The table lists the maximum zone-centre phonon frequency without LO shift and lattice parameter a of 18 crystals with the half-Heusler structure, calculated with LDA in GPAW.

| crystal | max. phonon at Γ, no LO shift (cm⁻¹) | a (Å) |
|---|---|---|
| LiZnAs | 342.1 | 5.8030 |
| NiRuSi | 295.5 | 5.4134 |
| LiHgP | 273.7 | 6.0097 |
| LiMgBi | 266.7 | 6.6658 |
| TiPdGe | 259.6 | 5.8318 |
| LiAgSe | 248.8 | 6.0435 |
| SrClF | 245.3 | 6.3462 |
| AlGaAu | 239.3 | 5.9817 |
| HfNiSn | 236.8 | 5.9760 |
| MgCuSb | 224.2 | 6.0853 |
| LiAgTe | 219.9 | 6.3369 |
| MgZnSn | 205.4 | 6.2698 |
| MgAuSb | 202.6 | 6.3896 |
| HfPdSn | 198.2 | 6.2238 |
| LuZnSn | 186.6 | 6.3328 |
| LuAuSn | 148.4 | 6.4924 |
| LaPtBi | 138.1 | 6.8120 |
| LuPtBi | 134.0 | 6.5138 |

The lattice parameter a ranges from 5.4134 Å for NiRuSi to 6.8120 Å for LaPtBi. A higher maximum zone-centre phonon frequency without LO shift tends to go with a smaller lattice parameter a. Compare LiMgBi with HfPdSn: LiMgBi has the higher maximum zone-centre phonon frequency without LO shift (266.7 cm⁻¹ versus 198.2 cm⁻¹) but the larger lattice parameter a (6.6658 Å versus 6.2238 Å). The mean lattice parameter a is 6.6639 Å for the 3 crystals that contain bismuth and 6.1024 Å for all others.